The table below lists the surface energy relative to the bulk and H2, minimum direct gap, ionisation energy and electron affinity of 7 films with (001) faces, all calculated with PBE in GPAW.

| crystal | crystal structure | film | surface energy against bulk and H2 (J/m²) | minimum direct gap (eV) | ionisation energy (eV) | electron affinity (eV) |
|---|---|---|---|---|---|---|
| Ge(001) | P4_32_12 | 7.2 Å, H-capped | 0.48 | 1.5 | 5.19 | 3.74 |
| Si3Ge(001) | Cmcm | 7.8 Å, H-capped | 0.17 | 1.2 | 4.70 | 3.46 |
| Si(001) | diamond | 12.3 Å, H-capped | 0.47 | 1.1 | 4.99 | 3.87 |
| Si2Ge(001) | C2/m | 19.2 Å, H-capped | 0.20 | 0.8 | 4.47 | 3.71 |
| SiGe2(001) | Cmcm | 6.6 Å, H-capped | 0.22 | 0.8 | 4.60 | 3.80 |
| SiGe(001) | Pmma | 22.4 Å, H-capped | 0.69 | 0.7 | 4.55 | 3.83 |
| SiSn(001) | Pmma | 12.2 Å, H-capped | 0.84 | 0.3 | 4.45 | 4.15 |

If you sort by minimum direct gap, Ge(001) comes out on top with 1.5 eV and SiSn(001) at the bottom with 0.3 eV. Looking down the columns, crystals with a larger minimum direct gap usually also show a higher ionisation energy. Si3Ge(001) and Si(001) go against the trend. The minimum direct gap is larger for Si3Ge(001) (1.2 eV versus 1.1 eV), but the ionisation energy of Si3Ge(001) (4.70 eV) is lower than that of Si(001) (4.99 eV).